For 11 crystals that contain magnesium, band gap, formation energy and density were calculated with PBE, using VASP 6.6.1. The results are collected below.

```
crystal     structure  band gap (eV)  formation energy (eV/atom)  density (g/cm³)
Mg7V            Fm-3m          0.000                       0.170            2.124
MgCd2Ag3        P-3m1          0.000                      -0.131            8.304
MgSn5O6            Cm          1.180                      -1.452            5.263
MgSnN2           P3m1          0.000                      -0.244            4.916
Mg3ZnO4          Imm2          2.413                      -2.365            3.665
MgCr4FeO8        Imm2          0.000                      -1.982            4.676
MgAu2SiS4      Pmn2_1          1.795                      -0.541            5.126
MgZn3O4            Cc          1.292                      -1.748            4.784
La2MgAu2Sn       P3m1          0.000                      -0.700            8.405
Mg2ZnCdO4        Imm2          0.657                      -1.863            5.503
Mg10AlTl           C2          0.000                       0.000            2.921
```

No consistent trend connects the formation energies to the densities in this set. La2MgAu2Sn has the highest density in the table (8.405 g/cm³), and Mg7V has the lowest density (2.124 g/cm³). Measured band gaps are usually larger than those calculated with PBE.